Calculations with PBEsol in VASP gave the static permittivity, effective hole mass, refractive index and minimum optical phonon frequency for 15 crystals of three elements, which are tabulated below.

<table>
<tr><th>crystal</th><th>structure</th><th>static relative permittivity</th><th>hole mass (mₑ)</th><th>long-wavelength refractive index</th><th>min. optical phonon at Γ (cm⁻¹)</th></tr>
<tr><td>TiGeO4</td><td>P2_1/c</td><td>198</td><td>1.689</td><td>2.49</td><td>50.0</td></tr>
<tr><td>Th2SeN2</td><td>I4/mmm</td><td>43</td><td>0.390</td><td>3.02</td><td>59.9</td></tr>
<tr><td>ZnSiN2</td><td>R-3m</td><td>42</td><td>0.667</td><td>2.60</td><td>96.2</td></tr>
<tr><td>SnSb2O6</td><td>P-31m</td><td>24</td><td>0.578</td><td>2.31</td><td>79.2</td></tr>
<tr><td>AlInS3</td><td>R3c</td><td>18</td><td>0.650</td><td>2.88</td><td>85.3</td></tr>
<tr><td>LaAlO3</td><td>P2_1/m</td><td>15</td><td>1.244</td><td>1.93</td><td>99.0</td></tr>
<tr><td>Mg5ZnO6</td><td>Cmmm</td><td>12</td><td>0.824</td><td>1.87</td><td>170.3</td></tr>
<tr><td>Si3GeO8</td><td>C2/m</td><td>12</td><td>1.237</td><td>1.91</td><td>200.9</td></tr>
<tr><td>MgZn2Te3</td><td>Imm2</td><td>10</td><td>0.247</td><td>2.77</td><td>48.8</td></tr>
<tr><td>ZnBeS2</td><td>P6_3mc</td><td>8</td><td>0.541</td><td>2.39</td><td>69.3</td></tr>
<tr><td>Be4TeSe3</td><td>P-43m</td><td>8</td><td>0.325</td><td>2.56</td><td>116.0</td></tr>
<tr><td>K2HF</td><td>P4/mmm</td><td>7</td><td>1.170</td><td>1.55</td><td>92.3</td></tr>
<tr><td>Rb2MoO4</td><td>spinel</td><td>7</td><td>2.962</td><td>1.70</td><td>29.2</td></tr>
<tr><td>NaBrO3</td><td>P2_13</td><td>6</td><td>3.566</td><td>1.70</td><td>68.7</td></tr>
<tr><td>TiSi2O6</td><td>C2</td><td>6</td><td>2.721</td><td>1.70</td><td>75.2</td></tr>
</table>

The largest effective hole mass in the table was found for NaBrO3, at 3.566 mₑ, and the smallest for MgZn2Te3, at 0.247 mₑ. Across the table, the effective hole mass mostly decreased where the refractive index increased.

The tendency did not hold for TiGeO4 compared with Mg5ZnO6: with a higher refractive index (2.49 against 1.87), TiGeO4 had a larger effective hole mass, 1.689 mₑ against 0.824 mₑ. The 8 crystals that contain oxygen had a mean effective hole mass of 1.853 mₑ, compared with 0.570 mₑ for the others.